Minimum direct gaps of crystals of four elements

The table lists minimum direct gaps for 7 crystals of four elements, calculated with RPBE+D3 in GPAW 26.7.0. The crystal structures were relaxed beforehand with PBE. Mean atomic masses come from the formulas, not from the calculations.

| crystal | mean atomic mass (u) | minimum direct gap (eV) |
|---|---|---|
| MgZnAl4O8 (F-43m) | 23 | 4.4 |
| SiGeN2O (Cm) | 29 | 3.5 |
| RbKBi2O4 (C2) | 76 | 2.1 |
| Al3GaAs2P2 (Pmm2) | 45 | 1.6 |
| K4BeAsP (R3m) | 39 | 1.2 |
| ZnBeCdTe3 (P3m1) | 95 | 1.2 |
| CaZnCdTe3 (P3m1) | 100 | 1.0 |

A lower mean atomic mass is mostly found in crystals whose minimum direct gap is larger. Compare RbKBi2O4 and K4BeAsP: the minimum direct gap is larger for RbKBi2O4 (2.1 eV, against 1.2 eV), but the mean atomic mass is higher (76 u, against 39 u).

Calculations of this kind leave open whether all these crystals can be made. Some exist only on paper.